**Formation energy and volume per atom of crystals that contain silicon**

This table covers 12 crystals that contain silicon and gives formation energy and volume per atom for each. The values come from PBEsol calculations run in VASP.

| crystal | formation energy (eV/atom) | volume per atom (Å³) |
|---|---|---|
| Si4Ge2SnC3 (I-4m2) | 0.374 | 15.157 |
| Si8Ge3C5 (Cm) | 0.199 | 13.576 |
| SiSnPb2Sb4 (I-4) | 0.131 | 27.377 |
| Li4SiSnP4 (Amm2) | -0.173 | 17.858 |
| Zr3Mo3Si2 (R32) | -0.337 | 16.609 |
| V4Si7Ge (C2) | -0.514 | 12.677 |
| ZrHfTi6Si8 (Cmmm) | -0.592 | 14.922 |
| CoNiPd2Si4 (Pm) | -0.600 | 13.088 |
| VCoSi (P-62m) | -0.605 | 11.693 |
| TaMnSi (P-62m) | -0.609 | 13.330 |
| Zr3Si3N8 (C2) | -1.283 | 11.771 |
| SiSn3O8 (C2/m) | -1.967 | 10.998 |

- Crystals with a higher formation energy tend to have a larger volume per atom.
- Compare Si8Ge3C5 with Zr3Mo3Si2. The formation energy is 0.199 eV/atom for Si8Ge3C5 and -0.337 eV/atom for Zr3Mo3Si2. The volume per atom is 13.576 Å³ and 16.609 Å³. So Si8Ge3C5 has the higher formation energy and yet the smaller volume per atom.
- Averaged over the 4 crystals that contain tin, the volume per atom is 17.848 Å³. Over all other crystals it is 13.458 Å³.
- At the top for volume per atom stands SiSnPb2Sb4, with 27.377 Å³. At the bottom stands SiSn3O8, with 10.998 Å³.